Data on crystals that contain germanium: elastic constant C33 and Debye temperature

This table collects the calculated elastic constant C33 and Debye temperature of 11 crystals that contain germanium. All values come from PET-OMat-S calculations carried out in UPET 0.3.1. It should be borne in mind that calculations such as these do not establish whether the crystals can be made. Several exist only on paper.

| crystal | structure | C33 (GPa) | elastic Debye temperature (K) |
|---|---|---|---|
| Ti4SiGe | P-6m2 | 293.44 | 501 |
| Li2MoGeO6 | R-3 | 275.52 | 721 |
| Si3Ge2PbC2 | P3m1 | 209.50 | 393 |
| ThPt2Ge2 | P4/nmm | 185.68 | 168 |
| ZrNiGe2 | P4/nmm | 163.84 | 376 |
| Co5Ni3SiGe3 | P3m1 | 159.67 | 288 |
| GePb3S4 | P4/mmm | 127.56 | 227 |
| BeCu2GeTe4 | I-4 | 72.05 | 235 |
| Mn4GeTe5 | R-3m | 71.07 | 227 |
| GePb2C | P-4m2 | 65.37 | 169 |
| GeSe2 | I-42d | 25.85 | 164 |

Where the Debye temperature is higher, the elastic constant C33 is generally higher too. The tendency does not hold for BeCu2GeTe4 and ThPt2Ge2. Here the crystal with the higher Debye temperature, BeCu2GeTe4 (235 K against 168 K), has the lower elastic constant C33 (72.05 GPa against 185.68 GPa).